Crystals of space group R3 that contain sulfur and their calculated maximum zone-centre phonon frequency without LO shift and lattice parameter a

Gathered in the table are 9 crystals of space group R3 that contain sulfur, together with their maximum zone-centre phonon frequency without LO shift and lattice parameter a as calculated with VASP using PBEsol.

| crystal | max. phonon at Γ, no LO shift (cm⁻¹) | a (Å) |
|---|---|---|
| Ag3SBr | 270.1 | 6.66 |
| Ag3SCl | 277.8 | 6.52 |
| MgTiSb2S6 | 339.4 | 6.60 |
| Sc2GaInS6 | 341.5 | 6.39 |
| MgTiBi2S6 | 341.8 | 6.69 |
| MgTiIn2S6 | 343.3 | 6.40 |
| MgTiAs2S6 | 356.0 | 6.40 |
| ScAlGa2S6 | 367.4 | 6.19 |
| AlGa3S6 | 381.4 | 6.10 |

The data suggest that the lattice parameter a is generally smaller in crystals whose maximum zone-centre phonon frequency without LO shift is higher. A counterexample is provided by MgTiBi2S6, whose maximum zone-centre phonon frequency without LO shift is higher than that of Ag3SCl (341.8 cm⁻¹ against 277.8 cm⁻¹) while its lattice parameter a is larger (6.69 Å against 6.52 Å). The 3 crystals that contain gallium have a mean maximum zone-centre phonon frequency without LO shift of 363.4 cm⁻¹, compared with 321.4 cm⁻¹ for the remainder. In the sequence MgTiAs2S6 356.0 cm⁻¹, MgTiSb2S6 339.4 cm⁻¹, MgTiBi2S6 341.8 cm⁻¹, which differs only in one element taken from successive rows of a group, the maximum zone-centre phonon frequency without LO shift goes up at some steps and down at others.